The table lists mean nearest-neighbour distance and formation energy for 11 crystals of two elements, calculated with PBE in Quantum ESPRESSO.

| crystal | structure | mean nearest-neighbour distance (Å) | formation energy (eV/atom) |
|---|---|---|---|
| LiNi | CsCl type | 2.44 | 0.16 |
| Cu2Te | Imm2 | 2.52 | 0.14 |
| Si2Sn | Imm2 | 2.45 | 0.13 |
| Si5Sn | P3m1 | 2.40 | 0.11 |
| NiAg7 | Cmmm | 2.85 | 0.10 |
| NiBi4 | P4/nbm | 2.87 | 0.04 |
| NiCu | WC type | 2.51 | 0.03 |
| Ru5Mo | P-3m1 | 2.67 | 0.03 |
| TaCo | CsCl type | 2.66 | -0.08 |
| BaCl2 | fluorite | 3.20 | -2.63 |
| Ta2O5 | C2/m | 1.89 | -2.75 |

Formation energy ranges from -2.75 eV/atom for Ta2O5 to 0.16 eV/atom for LiNi. The mean nearest-neighbour distance does not follow the formation energy in any clear way.